In this exercise we examine 8 point defects in crystals that contain germanium. The table reports their distance to the site's neighbours and maximum gap near the Fermi level, each calculated with PBEsol as implemented in the unnamed code.

```
crystal      crystal structure                             defect  mean distance to neighbours (Å)  max. gap near the Fermi level (eV)
Sc2Au2GeSn               P-4m2         Zr-doped, cell of 24 atoms                             2.71                                 0.3
GeSb2Te4                     –  Bi-doped, sheet, cell of 28 atoms                             3.11                                 0.3
BaLiAgGeSe4                I-4         Ga-doped, cell of 32 atoms                             2.40                                 0.7
GeSe                         –                    5.56% Tl, sheet                             3.04                                 0.7
GeSe2                    I-42d         Si-doped, cell of 48 atoms                             2.29                                 1.3
GeTe2O6                 P2_1/c                            8.33% F                             2.22                                 1.8
Si3Ge3N8                    Pm                           16.7% Al                             1.84                                 3.3
Sc2Ge2O7                  C2/m         Sn-doped, cell of 33 atoms                             1.95                                 3.9
```

A general tendency may be observed here: the larger the maximum gap near the Fermi level, the smaller, as a rule, the distance to the site's neighbours. One exception is GeSe with 5.56% Tl. Its maximum gap near the Fermi level of 0.7 eV exceeds the 0.3 eV of Zr-doped Sc2Au2GeSn, while its distance to the site's neighbours, at 3.04 Å, is larger than that of Zr-doped Sc2Au2GeSn, at 2.71 Å.